**Exercise: volume per atom and density for a set of crystals of space group P-3m1**

Consider the following 7 crystals of space group P-3m1. Their volume per atom and density were calculated using LAMMPS 22 Jul 2025 at the Tersoff level, and the results are given in the table. Unlike the other columns, the mean atomic mass needs no calculation beyond the formula itself.

| crystal | volume per atom (Å³) | density (g/cm³) | mean atomic mass (u) |
|---|---|---|---|
| SiGe5 | 22.16 | 4.9 | 65.21 |
| SiGe3 | 21.94 | 4.7 | 61.49 |
| SiGe | 21.28 | 3.9 | 50.36 |
| Si2Ge | 20.85 | 3.4 | 42.93 |
| SiC2 | 9.39 | 3.1 | 17.37 |
| Si2C | 12.78 | 3.0 | 22.73 |
| Si5Ge | 20.44 | 2.9 | 35.51 |

At one end of the range of volumes per atom stands SiGe5, with 22.16 Å³. At the other end is SiC2, with 9.39 Å³. Put in order of volume per atom, the crystals also turn out to be in order of mean atomic mass, and this holds for every one of them.